**Survey of density, formation energy and mean nearest-neighbour distance across crystals that contain silicon**

The table below lists the density, formation energy and mean nearest-neighbour distance of 20 crystals that contain silicon, calculated with PBE in Quantum ESPRESSO 7.5. Unlike the other columns, the mean atomic mass is not a result of the calculations but is obtained from the formula of each crystal.

| crystal | density (g/cm³) | mean atomic mass (u) | formation energy (eV/atom) | mean nearest-neighbour distance (Å) |
|---|---|---|---|---|
| SiPb3 (P6_3mc) | 7.28 | 162.42 | 0.398 | 2.7899 |
| Sc5Si3 (P6_3/mcm) | 3.26 | 38.63 | −0.771 | 2.7504 |
| Mg2ZrHfSi2 (P-3m1) | 5.75 | 62.42 | −0.223 | 2.7267 |
| SiSn3 (P6_3mc) | 4.98 | 96.05 | 0.123 | 2.6862 |
| RuMoSi2Ge2 (Amm2) | 7.68 | 66.41 | −0.155 | 2.6394 |
| SiSn (zinc blende) | 4.36 | 73.40 | 0.152 | 2.6286 |
| HfTi2Si2 (I4/mmm) | 6.62 | 66.08 | −0.617 | 2.5285 |
| W2Si (I4/mcm) | 14.94 | 131.92 | −0.140 | 2.5281 |
| Mo5Si3 (I4/mcm) | 8.14 | 70.50 | −0.399 | 2.5192 |
| TiSi2Ge4Sn (P222_1) | 4.35 | 64.16 | 0.201 | 2.4776 |
| Ti3Mo3Si5 (Cm) | 5.65 | 51.99 | −0.325 | 2.4584 |
| Ni3IrSi8 (P4/mmm) | 5.89 | 49.41 | −0.392 | 2.3679 |
| CoPtRuSi6 (P3m1) | 6.57 | 58.18 | −0.388 | 2.3641 |
| Ni2SiGe (Pmc2_1) | 6.98 | 54.53 | −0.372 | 2.3183 |
| Co3Ni2Si10 (I4/mmm) | 4.91 | 38.34 | −0.450 | 2.3157 |
| Si4GeC3 (P-43m) | 3.57 | 27.63 | 0.206 | 2.0039 |
| MgSc2SiO6 (P-6m2) | 3.60 | 23.83 | −2.920 | 1.8869 |
| SiGe3N4O2 (P1) | 4.05 | 33.40 | −0.800 | 1.7466 |
| HfSiGe2O8 (C2) | 3.68 | 39.99 | −2.293 | 1.7208 |
| Si3GeO8 (P3m1) | 2.16 | 23.74 | −2.447 | 1.6241 |

Among the crystals in the table, SiPb3 has the largest mean nearest-neighbour distance, at 2.7899 Å, and Si3GeO8 has the smallest mean nearest-neighbour distance, at 1.6241 Å. In the majority of cases, the crystals of larger mean nearest-neighbour distance are also those of higher mean atomic mass. An exception is Sc5Si3. Its mean nearest-neighbour distance (2.7504 Å) is larger than that of Mo5Si3 (2.5192 Å), yet its mean atomic mass, 38.63 u, is lower than the 70.50 u of Mo5Si3. Although HfTi2Si2 and W2Si are close in mean nearest-neighbour distance, at 2.5285 Å and 2.5281 Å, their mean atomic mass differs markedly, being 66.08 u and 131.92 u respectively.